The densities shown for these 9 crystals that contain titanium are calculated values, obtained with PET-OMat-S in UPET. The mean atomic mass column is read off the formula, not computed in the runs.

| crystal | structure | mean atomic mass (u) | density (g/cm³) |
|---|---|---|---|
| TiNi2Sn | Heusler | 71.0 | 8.26 |
| TiSiO4 | Pmmm | 23.3 | 4.10 |
| TiMn2 | P6_3/mmc | 52.6 | 6.93 |
| TiCoNiSi6 | I4mm | 37.1 | 4.33 |
| ZrTiN2 | C2 | 41.8 | 6.32 |
| Ti2NbAl3Co2 | Pmm2 | 48.4 | 5.50 |
| Ti2CuPt | P4/mmm | 88.6 | 9.69 |
| TiAl6Mo | C2/m | 38.2 | 4.12 |
| TiTaAl3Co | Amm2 | 61.4 | 6.81 |

Sorting the table by density reveals a broad trend: crystals with a higher density mostly have a higher mean atomic mass too. One pair that goes against it is TiMn2 and TiTaAl3Co. Although TiMn2 has the higher density, 6.93 g/cm³ compared with 6.81 g/cm³, its mean atomic mass of 52.6 u is lower than the 61.4 u of TiTaAl3Co. Across the table, densities run from 4.10 g/cm³ for TiSiO4 to 9.69 g/cm³ for Ti2CuPt. These results say nothing about whether each crystal can be made. Some of them have so far existed only on paper.